# Density of states near the Fermi level and maximum atomic spin moment for a set of point defects in crystals that contain cobalt: calculated values

This section reports calculated density of states near the Fermi level and maximum atomic spin moment for 11 point defects in crystals that contain cobalt. All values were obtained with r2SCAN as implemented in the unnamed plane-wave code.

```
crystal   crystal structure                                       defect  DOS within 0.4 eV of the Fermi level (states/eV per atom)  max. spin moment of an atom (μB)
FeCo2Si             Heusler                   Ir-doped, cell of 32 atoms                                                       0.39                              3.16
Fe9CoPt2               P2/m                 Pt vacancy, cell of 23 atoms                                                       0.50                              3.13
FeCo4Ni4             I4/mmm                   Pt-doped, cell of 27 atoms                                                       0.94                              3.03
Co2B                 I4/mcm                   Mn-doped, cell of 24 atoms                                                       0.65                              3.01
Ga4FeCo3             P4/mmm                   Si-doped, cell of 32 atoms                                                       0.51                              2.62
Co                      fcc                                     6.25% Hf                                                       0.73                              2.03
CoPtO2                 R-3m                                     14.3% Ni                                                       0.24                              1.47
TiCo              CsCl type  middle pair of Fe dopants, cell of 32 atoms                                                       0.57                              1.43
Co3W               P6_3/mmc                   Pd-doped, cell of 24 atoms                                                       0.60                              0.98
CoSi              CsCl type                   Ga-doped, cell of 32 atoms                                                       0.35                              0.97
Al2GaCo3             P4/mmm                   Pb-doped, cell of 24 atoms                                                       0.43                              0.69
```

For the crystals listed, the density of states near the Fermi level gives no reliable indication of the maximum atomic spin moment. No crystal in the table exceeds the density of states near the Fermi level of Pt-doped FeCo4Ni4, which is 0.94 states/eV per atom, and none falls below that of CoPtO2 with 14.3% Ni, which is 0.24 states/eV per atom.